Listed below are 7 point defects in crystals that contain manganese together with their density of states near the Fermi level and maximum atomic spin moment. All values were calculated with r2SCAN+rVV10 using the unnamed plane-wave code.

| crystal | crystal structure | defect | DOS within 0.4 eV of the Fermi level (states/eV per atom) | max. spin moment of an atom (μB) |
|---|---|---|---|---|
| MnZnNi6 | P4/mmm | Ni vacancy (site 2 of 2), cell of 31 atoms | 0.74 | 3.6 |
| MnCo2Sn | Heusler | Pb-doped, cell of 32 atoms | 0.55 | 3.5 |
| MnAl | P4/mmm | Fe-doped, cell of 32 atoms | 0.51 | 2.9 |
| MnGe2Te4 | R-3m | Bi-doped, cell of 28 atoms | 0.39 | 4.1 |
| Mn3Al10 | P6_3/mmc | Co-doped, cell of 26 atoms | 0.38 | 2.2 |
| MnAlGe | P4/nmm | Sb-doped, cell of 24 atoms | 0.35 | 2.9 |
| MnAl2FeRh4 | P4/mmm | Mg-doped, cell of 32 atoms | 0.20 | 3.9 |

In this table, density of states near the Fermi level and maximum atomic spin moment do not appear to be related in any clear way. Among the listed crystals, 4 contain aluminium. Their mean density of states near the Fermi level is 0.36 states/eV per atom, against 0.56 states/eV per atom for the others. For the Ni vacancy in MnZnNi6, a density of states near the Fermi level of 0.74 states/eV per atom is calculated, which is the highest in the table. The lowest density of states near the Fermi level is that of Mg-doped MnAl2FeRh4, 0.20 states/eV per atom.